The table lists the density and volume per atom of 10 crystals of space group C2/m, calculated with SevenNet-l3i5 in SevenNet. The mean atomic mass requires no calculation beyond the formula itself.

| crystal | mean atomic mass (u) | density (g/cm³) | volume per atom (Å³) |
|---|---|---|---|
| Hf3As2 | 137.06 | 11.64 | 19.56 |
| ScAlBi2O6 | 58.59 | 7.57 | 12.85 |
| Ni3Se4 | 70.28 | 6.96 | 16.76 |
| Ti5WC6 | 41.27 | 6.67 | 10.27 |
| Zr3SnO8 | 43.36 | 5.47 | 13.16 |
| ZnSiO3 | 28.29 | 4.78 | 9.82 |
| Mg5Zn2O7 | 26.02 | 4.41 | 9.80 |
| Cs4RbF5 | 71.21 | 4.27 | 27.72 |
| NaFeO2 | 27.71 | 4.18 | 11.00 |
| Sc2Ge2O7 | 31.56 | 4.07 | 12.86 |

In this table, mean atomic mass and volume per atom tend to rise together. Hf3As2 has a higher mean atomic mass than Cs4RbF5 (137.06 u against 71.21 u), yet its volume per atom is smaller: 19.56 Å³ against 27.72 Å³. Of all entries, Cs4RbF5 has the largest volume per atom, 27.72 Å³, and Mg5Zn2O7 the smallest, 9.80 Å³. Averaged over the 6 crystals that contain oxygen, the volume per atom is 11.58 Å³, compared with 18.58 Å³ for the rest. In mean atomic mass, Ni3Se4 and Cs4RbF5 are close, at 70.28 u and 71.21 u, yet in volume per atom they are well apart, at 16.76 Å³ and 27.72 Å³.